**Table of elastic constant C44, shear modulus and elastic constant C11 for crystals of space group P-6m2**

The table lists the elastic constant C44, shear modulus and elastic constant C11 of 8 crystals of space group P-6m2. All values were calculated with PBEsol in the unnamed plane-wave code.

```
crystal  C44 (GPa)  shear modulus (GPa)  C11 (GPa)
AgSn3          9.7                 9.20         69
HfTaCu2       45.0                38.29        187
MgBe3         94.1                74.74        157
Nb2P3        102.3                83.51        207
WP2           85.2                84.46        222
CuRh3         73.9               105.26        442
PtRu5        139.5               170.54        590
NbMoN2       166.5               196.86        613
```

The highest shear modulus belongs to NbMoN2 (196.86 GPa). The lowest shear modulus belongs to AgSn3 (9.20 GPa). Crystals with a higher shear modulus mostly have a higher elastic constant C11 as well. There are exceptions. One exception is MgBe3. It has a higher shear modulus than HfTaCu2 (74.74 GPa against 38.29 GPa), but its elastic constant C11 is lower (157 GPa against 187 GPa).